### Point defects in crystals that contain sulfur compared by maximum shift of a host atom, outward shift of the neighbours and maximum atomic spin moment

The values below are calculated with PBE+D3(BJ) in the unnamed plane-wave code and cover the maximum shift of a host atom, outward shift of the neighbours and maximum atomic spin moment of 9 point defects in crystals that contain sulfur.

| crystal | crystal structure | defect | max. shift of a host atom (Å) | mean outward shift of neighbours (Å) | max. spin moment of an atom (μB) |
|---|---|---|---|---|---|
| TiPt3Se7S | P3m1 | Se vacancy (site 5 of 7), cell of 35 atoms | 0.4 | 0.37 | 0.499 |
| Bi4Te3S3 | C2/m | Bi vacancy (site 1 of 2), cell of 29 atoms | 0.4 | 0.02 | 0.269 |
| Al2SeS | P-6m2 | Al-on-S antisite, cell of 72 atoms | 0.5 | 0.39 | 0.069 |
| GaS | P6_3/mmc | S-on-Ga antisite, cell of 32 atoms | 0.8 | 0.20 | 0.304 |
| VWSe2S2 | P3m1 | W vacancy, cell of 23 atoms | 0.1 | -0.01 | 0.602 |
| LiH3CS3 | Pna2_1 | H vacancy (site 3 of 3), cell of 63 atoms | 1.1 | 1.07 | 0.215 |
| VWSeS3 | P3m1 | S-on-W antisite, cell of 24 atoms | 0.1 | 0.05 | 0.605 |
| FeS | P4/nmm | S vacancy, cell of 31 atoms | 0.1 | -0.05 | 1.525 |
| VWS4 | Amm2 | S-on-W antisite, −3% biaxial strain in the (10-10) plane, cell of 24 atoms | 0.1 | 0.02 | 0.403 |

With 1.525 μB, the S vacancy in FeS tops the table in maximum atomic spin moment, and the Al-on-S antisite in Al2SeS comes last with 0.069 μB. The maximum shift of a host atom mostly decreases as the maximum atomic spin moment increases: a larger maximum atomic spin moment usually comes with a smaller maximum shift of a host atom. Compared with the S-on-W antisite in VWS4, the Se vacancy in TiPt3Se7S has a larger maximum atomic spin moment (0.499 μB against 0.403 μB) but a larger maximum shift of a host atom (0.4 Å against 0.1 Å), contrary to the trend.